### Calculated work function and density of states near the Fermi level for films with (100) faces that contain oxygen

I ran PBE calculations in VASP for 9 films with (100) faces that contain oxygen, and the table collects the resulting work function and density of states near the Fermi level.

| crystal | crystal structure | film | work function (eV) | DOS within 0.2 eV of the Fermi level (states/eV per atom) |
|---|---|---|---|---|
| LaCuSbO(100) | P4/nmm | 4.1 Å | 4.40 | 0.781 |
| Ba6Pd5Pb4O15(100) | – | 10 Å, Pb at the surface | 4.03 | 0.272 |
| TiTaO4(100) | I-4m2 | 7.9 Å | 3.61 | 0.423 |
| W2SO3(100) | – | 10 Å, S at the surface | 4.74 | 0.342 |
| CrMoO4(100) | Cmmm | 6.5 Å | 5.74 | 0.562 |
| PtIrO4(100) | Cmmm | 9.7 Å | 6.65 | 0.719 |
| Nb3W3S2O10(100) | – | 11 Å, S at the surface | 4.91 | 0.538 |
| MnO2(100) | rutile | 11.1 Å | 6.90 | 0.243 |
| IrWO4(100) | Cmmm | 13.2 Å | 5.65 | 0.502 |

I could not see any consistent connection between the work functions and the densities of states near the Fermi level in this set. LaCuSbO(100) has the highest density of states near the Fermi level, at 0.781 states/eV per atom, while MnO2(100) has the lowest, at 0.243 states/eV per atom.